### Calculated mean nearest-neighbour distance and elastic constant C13 for crystals of three elements

For 10 crystals of three elements, the mean nearest-neighbour distance and elastic constant C13 were calculated at the MACE-MPA-0 level in MACE 0.3.16. The results are tabulated below.

| crystal | structure | mean nearest-neighbour distance (Å) | C13 (GPa) |
|---|---|---|---|
| Ca4SbAs | I4mm | 3.11 | 16.8 |
| In2Ag3Sn | P4/mmm | 3.08 | 50.4 |
| Ga3AsP2 | I-4m2 | 2.41 | 57.6 |
| NaLaO2 | I4_1/amd | 2.44 | 61.2 |
| NiIrSn4 | P4/mmm | 2.74 | 64.0 |
| MgAg6P4 | P-6m2 | 2.68 | 67.8 |
| Al7GaNi4 | R3m | 2.45 | 71.4 |
| LuInO3 | P3m1 | 2.20 | 113.8 |
| Nb2CO | R-3m | 2.21 | 162.5 |
| VW4C5 | P-6m2 | 2.17 | 278.9 |

VW4C5 came out with the highest elastic constant C13, 278.9 GPa. At the other end, Ca4SbAs gave 16.8 GPa. As a rule, where the mean nearest-neighbour distance was larger, the elastic constant C13 was lower. Against the tendency, MgAg6P4 shows a larger mean nearest-neighbour distance than Ga3AsP2 (2.68 Å vs. 2.41 Å), while its elastic constant C13 is higher (67.8 GPa vs. 57.6 GPa). LuInO3 and VW4C5 had nearly the same mean nearest-neighbour distance (2.20 Å and 2.17 Å) but clearly different elastic constant C13: 113.8 GPa against 278.9 GPa.